The mean nearest-neighbour distance and density of crystals of space group R-3m that contain silicon

The table below lists the mean nearest-neighbour distance and density of 18 crystals of space group R-3m that contain silicon, all calculated with PBE in CP2K.

```
crystal     mean nearest-neighbour distance (Å)  density (g/cm³)
Zr3Si3N8                                   1.91              5.0
Zr3SiO8                                    1.92              5.5
V2SiC                                      2.18              5.1
W2SiC                                      2.27             13.1
Co3NiSi8                                   2.30              4.9
CoNi3Si8                                   2.32              4.8
Co3Pt2Si10                                 2.33              6.6
NiMoSi4                                    2.36              5.1
CoNiSi2Ge2                                 2.37              6.2
NiCuSi4                                    2.38              4.5
NiPtSi4                                    2.39              6.8
HfNiSi4                                    2.40              6.2
CoPdIr2Si8                                 2.40              7.1
Si3Ge2                                     2.40              3.5
Hf2SiC                                     2.40             10.7
CoPdPt2Si8                                 2.41              7.0
Ir4SiGe                                    2.45             15.4
MgSiAs2                                    2.63              4.3
```

Neither a rising nor a falling tendency of the mean nearest-neighbour distance with the density can be made out in these data. The density is nearly identical for Zr3Si3N8 and NiMoSi4, at 5.0 g/cm³ and 5.1 g/cm³, but their mean nearest-neighbour distance differs markedly, being 1.91 Å and 2.36 Å respectively. The two ends of the range in mean nearest-neighbour distance are marked by MgSiAs2, with 2.63 Å, and by Zr3Si3N8, with 1.91 Å.